**Crystals of three elements, calculated Poisson's ratio, longitudinal speed of sound and density**

For 8 crystals of three elements, the Poisson's ratio, longitudinal speed of sound and density were calculated with LDA using SIESTA. The results are given below. The densities here are likely slightly high, as LDA usually underestimates volumes by a small amount.

| crystal | Poisson's ratio | longitudinal speed of sound (km/s) | density (g/cm³) |
|---|---|---|---|
| Ga3AsN2 (I-4m2) | 0.30 | 5.960 | 6.02 |
| In2SbAs (P-4m2) | 0.30 | 3.852 | 5.74 |
| ZnCd2F6 (P-3m1) | 0.40 | 5.196 | 6.41 |
| Al3As2P (I-4m2) | 0.27 | 6.407 | 3.34 |
| CsSbO3 (cubic perovskite) | 0.20 | 5.951 | 7.11 |
| MgGeN2 (P3m1) | 0.28 | 7.308 | 4.36 |
| NaAlGe (half-Heusler) | 0.21 | 5.533 | 3.35 |
| TaNbP2 (Imm2) | 0.27 | 6.458 | 9.13 |

Of the crystals listed, TaNbP2 has the highest density (9.13 g/cm³) and Al3As2P the lowest density (3.34 g/cm³). Within this set, the Poisson's ratio does not follow the density in any clear way.